Each row of the table belongs to one of 10 crystals of space group Pm that contain selenium and shows its lattice parameter b and volume per atom, as SevenNet calculates them with SevenNet-0+D3(BJ).

```
crystal,b (Å),volume per atom (Å³)
ZnBe3SeO3,3.10,11.1
Sb8Se3S9,3.88,23.7
HfSn3Se5S3,3.75,24.2
CdHg5SeS5,4.22,26.5
Bi4Sb4Te3Se3S6,4.08,27.1
CdHg5Se3S3,4.27,27.6
MgHg3Se4,4.35,28.7
CdHg5Se5S,4.33,28.7
Sb4Te3Se3,4.16,28.7
Bi4Te3Se3,4.23,29.5
```

The volume per atom and the lattice parameter b tend to rise together: a larger volume per atom usually comes with a larger lattice parameter b. Sb4Te3Se3 runs against this tendency: its volume per atom is larger than that of CdHg5Se3S3 (28.7 Å³ against 27.6 Å³), yet its lattice parameter b is smaller (4.16 Å against 4.27 Å). Compare Bi4Te3Se3 with MgHg3Se4 as well. Here the larger volume per atom belongs to Bi4Te3Se3 (29.5 Å³, while MgHg3Se4 has 28.7 Å³), and still Bi4Te3Se3 shows a smaller lattice parameter b, namely 4.23 Å against 4.35 Å. The smallest lattice parameter b belongs to ZnBe3SeO3 (3.10 Å), the largest lattice parameter b to MgHg3Se4 (4.35 Å).